This page collects calculated values of density and lattice parameter a for 8 crystals with the cubic perovskite structure. All calculations were carried out in VASP 6.6.1 with rVV10.

```
crystal  density (g/cm³)  a (Å)
BaSnO3              6.84  4.194
SnPbO3              8.78  4.135
PbZrO3              7.78  4.197
BaSiO3              6.23  3.846
HfPbO3              9.98  4.164
BaTiO3              5.89  4.036
TlPbI3              5.29  6.288
PbTiO3              8.00  3.977
```

No clear relation between the density and the lattice parameter a is apparent in this table. The density is highest for HfPbO3 and lowest for TlPbI3, with values of 9.98 g/cm³ and 5.29 g/cm³ respectively.